Computed maximum shift of a host atom and defect formation energy for point defects in crystals that contain oxygen

Here we have 12 point defects in crystals that contain oxygen. For each one, the maximum shift of a host atom and defect formation energy were calculated with LDA in VASP.

```
crystal     crystal structure                                                                      defect  max. shift of a host atom (Å)  defect formation energy (eV)
Zn2GeSnO6                  R3                                         Ge-on-Sn antisite, cell of 40 atoms                          0.192                          -0.3
SnO2                 P4_2/mnm     H interstitial, +3% biaxial strain in the (001) plane, cell of 25 atoms                          0.357                           0.1
Ba2SrTi3O9               P4mm                                           Li interstitial, cell of 31 atoms                          0.332                           0.3
LaYO3                    P3m1                                          La-on-Y antisite, cell of 30 atoms                          0.087                           0.4
Al4GaCuO8               F-43m                                           Li interstitial, cell of 29 atoms                          1.099                           1.1
YScSi2O7                   C2                                           Li interstitial, cell of 34 atoms                          0.369                           1.1
MgZn3O4                  P3m1                                            O interstitial, cell of 33 atoms                          0.849                           1.4
MgZnO2                   R-3m  O interstitial, −1.6% biaxial strain in the (0001) plane, cell of 29 atoms                          0.631                           1.9
SiGeN2O                    Cc                                            N interstitial, cell of 31 atoms                          1.454                           3.3
KLaTi2O6               P4/mmm                                                 K vacancy, cell of 39 atoms                          0.039                           4.6
Al2GaInO6                  Cm                         O vacancy (next to 3 Al and 1 Ga), cell of 29 atoms                          0.853                           5.8
Mg4CdCuO6                P2/m                                   O vacancy (site 3 of 4), cell of 23 atoms                          0.177                           5.8
```

Compare the O interstitial in MgZn3O4 and the O vacancy in Al2GaInO6. Their maximum shift of a host atom is nearly the same, 0.849 Å and 0.853 Å. Their defect formation energy is clearly different, 1.4 eV and 5.8 eV. The maximum shift of a host atom and the defect formation energy do not track each other here. Knowing one tells you little about the other.

All defects are taken as neutral. The energies refer to atoms exchanged with the pure elements.